We start from a table of 9 films with (10-10) faces. For each one it gives the electron affinity and ionisation energy, as calculated with RPBE in SIESTA. These calculations start from structures that had already been relaxed with PBE.

| crystal | crystal structure | film | electron affinity (eV) | ionisation energy (eV) |
|---|---|---|---|---|
| BP(10-10) | wurtzite | 16.6 Å | 4.298 | 4.85 |
| HfTa2O6(10-10) | P-3m1 | 6.3 Å | 4.283 | 4.31 |
| InN(10-10) | wurtzite | 6.2 Å | 4.179 | 5.00 |
| TlBiTe2(10-10) | R-3m | 7.9 Å | 4.138 | 4.25 |
| Mg3Cd3Te2SeS3(10-10) | P31m | 19.5 Å | 3.941 | 5.70 |
| GaAs(10-10) | wurtzite | 10.6 Å | 3.659 | 4.74 |
| MgCdSe2(10-10) | P6_3mc | 3.7 Å | 3.215 | 5.74 |
| BN(10-10) | wurtzite | 13.3 Å | 2.480 | 6.37 |
| Ca2PbF6(10-10) | P-3m1 | 7.0 Å | 1.768 | 6.57 |

If we order the crystals by electron affinity, the ionisation energy mostly falls along the list. Check BP(10-10) and TlBiTe2(10-10) for yourself. BP(10-10) has the larger electron affinity (4.298 eV, against 4.138 eV for TlBiTe2(10-10)), yet its ionisation energy (4.85 eV) is higher than that of TlBiTe2(10-10) (4.25 eV).